Crystals of space group P4/mmm: density, volume per atom and maximum zone-centre phonon frequency without LO shift

The density, volume per atom and maximum zone-centre phonon frequency without LO shift of 14 crystals of space group P4/mmm in this table come from PET-OMat-S calculations in UPET.

```
crystal,density (g/cm³),volume per atom (Å³),"max. phonon at Γ, no LO shift (cm⁻¹)"
HgPbBi2,11.3,30.268,62.50
GePbTeSe,6.8,29.663,95.96
Cd2SeS,6.2,22.314,188.28
LiCuCl2,3.5,16.852,232.49
GaHgRe2,16.1,16.540,253.94
MgPt2W,15.8,15.739,277.00
LaVSO2,5.5,15.462,469.83
Ga2RhRu,10.3,13.905,244.25
WSeO6,5.5,13.551,814.86
La2AlTlO6,7.4,13.535,816.13
K2TaNbO6,5.6,13.197,788.45
Fe2Co4GePb,10.1,12.897,264.10
NbAlSn2O6,6.1,12.437,694.02
Fe6Ni5Pt,9.7,11.730,274.35
```

Maximum zone-centre phonon frequency without LO shift ranges from 62.50 cm⁻¹ for HgPbBi2 to 816.13 cm⁻¹ for La2AlTlO6. The volume per atom and the maximum zone-centre phonon frequency without LO shift tend to move in opposite directions: a larger volume per atom mostly comes with a lower maximum zone-centre phonon frequency without LO shift. WSeO6 does not fit this trend. Its volume per atom is larger than that of Fe6Ni5Pt (13.551 Å³ against 11.730 Å³), yet its maximum zone-centre phonon frequency without LO shift is higher (814.86 cm⁻¹ against 274.35 cm⁻¹). 5 crystals here contain oxygen. Their maximum zone-centre phonon frequency without LO shift averages 716.66 cm⁻¹, against 210.32 cm⁻¹ for the others.